Crystals of space group P2/m that contain sulfur: lattice parameter b, volume per atom and density

Calculated values (LDA, SIESTA 5.4.2) of the lattice parameter b, volume per atom and density are tabulated for 11 crystals of space group P2/m that contain sulfur.

| crystal | b (Å) | volume per atom (Å³) | density (g/cm³) |
|---|---|---|---|
| MgSnPb4Se4S2 | 4.17 | 25.67 | 7.3 |
| Sb4Se3S3 | 3.95 | 25.26 | 5.4 |
| ZrSn3S8 | 3.65 | 21.57 | 4.5 |
| GeSnSe2S2 | 3.64 | 22.10 | 5.2 |
| ZrTiSn2S8 | 3.56 | 20.37 | 4.3 |
| NbPtS4 | 3.47 | 18.25 | 6.3 |
| TaPtS4 | 3.46 | 18.33 | 7.6 |
| ZrTi3S8 | 3.40 | 18.28 | 3.7 |
| VPtS4 | 3.37 | 16.76 | 6.2 |
| TaNb3S8 | 3.27 | 18.29 | 5.4 |
| NbMoS4 | 3.20 | 17.59 | 5.0 |

Where the volume per atom is larger, the lattice parameter b is mostly larger too. Against the tendency, the lattice parameter b of TaNb3S8 is smaller than that of NbPtS4 (3.27 Å against 3.47 Å), although TaNb3S8 has the larger volume per atom (18.29 Å³ against 18.25 Å³).